Longitudinal speed of sound and maximum zone-centre phonon frequency without LO shift of crystals that contain vanadium from calculation

Using SevenNet-l3i5 in SevenNet 0.13.0, we calculated the longitudinal speed of sound and maximum zone-centre phonon frequency without LO shift of 8 crystals that contain vanadium, which the table below summarizes.

\begin{tabular}{lrrr}
\hline
crystal & structure & longitudinal speed of sound (km/s) & max. phonon at Γ, no LO shift (cm⁻¹) \\
\hline
Ta3Nb4VN8 & Cm & 7.117 & 647 \\
Ta5VN6 & P-62m & 6.110 & 661 \\
HfVN2 & P4/mmm & 6.264 & 406 \\
TiVSi4 & F222 & 7.338 & 447 \\
NbVW2 & P2/m & 4.857 & 219 \\
VInSi2O8 & I-4m2 & 7.718 & 998 \\
VCr4CuS8 & F-43m & 5.927 & 368 \\
V2C & CdI2 type & 7.324 & 614 \\
\hline
\end{tabular}

The longitudinal speed of sound spans from 4.857 km/s for NbVW2 to 7.718 km/s for VInSi2O8. A higher longitudinal speed of sound is, in most cases, accompanied by a higher maximum zone-centre phonon frequency without LO shift. Compared with Ta5VN6, TiVSi4 has a higher longitudinal speed of sound (7.338 km/s against 6.110 km/s) but a lower maximum zone-centre phonon frequency without LO shift (447 cm⁻¹ against 661 cm⁻¹), contrary to the trend.

Such calculations leave open whether each crystal can be prepared. Some of them exist only on paper.